The band gaps given here for 15 crystals that contain oxygen are calculated values (LDA, SIESTA). The calculations used crystal structures that had been relaxed with PBEsol. The mean atomic mass is not a calculated result but follows directly from the chemical formula.

```
crystal              structure  band gap (eV)  mean atomic mass (u)
WMoO6                     P4cc           0.60                  47.0
FeSnPb2O6               P4/mmm           0.00                  68.5
ScTaO4                    Cmmm           2.40                  48.3
Zn2Sn3O5                  R-3m           0.00                  56.7
PbZrO3        cubic perovskite           2.30                  69.3
MgSe2O5                   C2/c           3.02                  32.8
BaCaZr2O6               P4/mmm           3.09                  45.6
Sr2ZrTiO6                 I4/m           2.63                  41.0
SrCaTaFeO6               F-43m           0.00                  46.0
Y2NiO4                  I4/mmm           0.00                  42.9
CdNiO2                    R-3m           0.00                  50.8
TiSi2O6                  P-3m1           0.79                  22.2
Hf4Cd3SnO12               Im-3           3.24                  68.1
Sr3Zr2Nb2O12              R-3m           2.07                  43.3
SrYCoO4                   I4mm           0.00                  42.8
```

The band gap and the mean atomic mass show no systematic relation here. For the 4 crystals that contain zirconium, the mean band gap is 2.52 eV. For the remaining crystals it is 0.91 eV.